### Crystals of space group I4/mmm that contain indium: formation energy, mean nearest-neighbour distance and density

In this exercise we look at 14 crystals of space group I4/mmm that contain indium. For each one, the formation energy, mean nearest-neighbour distance and density were calculated with PBEsol, using GPAW.

| crystal | formation energy (eV/atom) | mean nearest-neighbour distance (Å) | density (g/cm³) |
|---|---|---|---|
| InAu2 | −0.177 | 2.827 | 14.950 |
| In3Au | −0.024 | 3.145 | 10.099 |
| In2Ag | 0.006 | 2.989 | 8.673 |
| Al2In | 0.107 | 2.886 | 4.838 |
| In3Sn | 0.003 | 3.266 | 7.519 |
| LaMn4In8 | −0.024 | 2.840 | 8.338 |
| YSc2InAs4 | −0.997 | 2.791 | 5.636 |
| Mg2InPO2 | −1.570 | 2.186 | 4.347 |
| Sc3InN4 | −1.478 | 2.225 | 5.521 |
| InHg3 | −0.023 | 3.070 | 12.460 |
| YSc2InN4 | −1.383 | 2.299 | 5.882 |
| In2TeS2 | −0.116 | 2.798 | 6.117 |
| Na3In | −0.045 | 3.410 | 2.680 |
| YSc2InP4 | −1.089 | 2.699 | 4.346 |

There is a clear tendency here: where the formation energy is higher, the mean nearest-neighbour distance is usually larger too. Compare Al2In and Na3In. Al2In has the higher formation energy, 0.107 eV/atom against −0.045 eV/atom. But its mean nearest-neighbour distance, 2.886 Å, is smaller than the 3.410 Å of Na3In. The formation energy ranges from −1.570 eV/atom for Mg2InPO2 up to 0.107 eV/atom for Al2In. Now follow one element down its group in the periodic table: YSc2InN4 −1.383 eV/atom, YSc2InP4 −1.089 eV/atom, YSc2InAs4 −0.997 eV/atom. The formation energy rises at each step. The mean formation energy is −1.237 eV/atom for the 4 crystals that contain scandium and −0.186 eV/atom for those that do not.